# Oxygen vacancies and their maximum shift of a host atom, maximum gap near the Fermi level, defect formation energy and outward shift of the neighbours

This table covers 9 oxygen vacancies. It gives their maximum shift of a host atom, maximum gap near the Fermi level, defect formation energy and outward shift of the neighbours, calculated with r2SCAN. The program was VASP.

| crystal | crystal structure | defect | max. shift of a host atom (Å) | max. gap near the Fermi level (eV) | defect formation energy (eV) | mean outward shift of neighbours (Å) |
|---|---|---|---|---|---|---|
| HfTiAl4O10 | Amm2 | O vacancy (next to 3 Al and 1 Ti), cell of 47 atoms | 0.156 | 2.7 | 6.93 | -0.005 |
| Cr2CoO4 | spinel | O vacancy, cell of 27 atoms | 0.172 | 1.1 | 5.62 | -0.065 |
| CaWO4 | I4_1/a | O vacancy, cell of 23 atoms | 0.163 | 2.6 | 5.73 | 0.028 |
| Zn2Si2GeO8 | C2/m | O vacancy (site 4 of 4), cell of 25 atoms | 0.217 | 2.5 | 4.02 | -0.071 |
| ScAsO4 | I4_1/amd | O vacancy, cell of 35 atoms | 0.328 | 3.6 | 2.57 | -0.249 |
| ZrHfTiGeO8 | I-4 | O vacancy (next to 1 Ti), cell of 23 atoms | 0.193 | 2.6 | 6.21 | -0.141 |
| CdH2O2 | – | O vacancy, sheet, cell of 34 atoms | 1.219 | 3.1 | 3.35 | -1.219 |
| MgRh2O4 | spinel | O vacancy, cell of 27 atoms | 0.103 | 1.2 | 3.57 | -0.083 |
| ZrTi2GeO8 | Cm | O vacancy (site 3 of 8), cell of 35 atoms | 0.183 | 1.9 | 5.26 | -0.098 |

There is a negative tendency. Where the outward shift of the neighbours is larger, the maximum shift of a host atom is mostly smaller. Compare the O vacancy in Cr2CoO4 and the O vacancy in MgRh2O4. The outward shift of the neighbours of the O vacancy in Cr2CoO4 is larger: -0.065 Å against -0.083 Å. But its maximum shift of a host atom is larger: 0.172 Å against 0.103 Å. The O vacancy in Zn2Si2GeO8 is also an exception. Its outward shift of the neighbours is larger than that of the O vacancy in ZrTi2GeO8, -0.071 Å against -0.098 Å. Yet its maximum shift of a host atom is larger: 0.217 Å against 0.183 Å. Of all entries, the O vacancy in CdH2O2 has the largest maximum shift of a host atom: 1.219 Å. At the other end is the O vacancy in MgRh2O4, with 0.103 Å.

All defects carry no charge. Energies are given for exchange of atoms with the pure elements.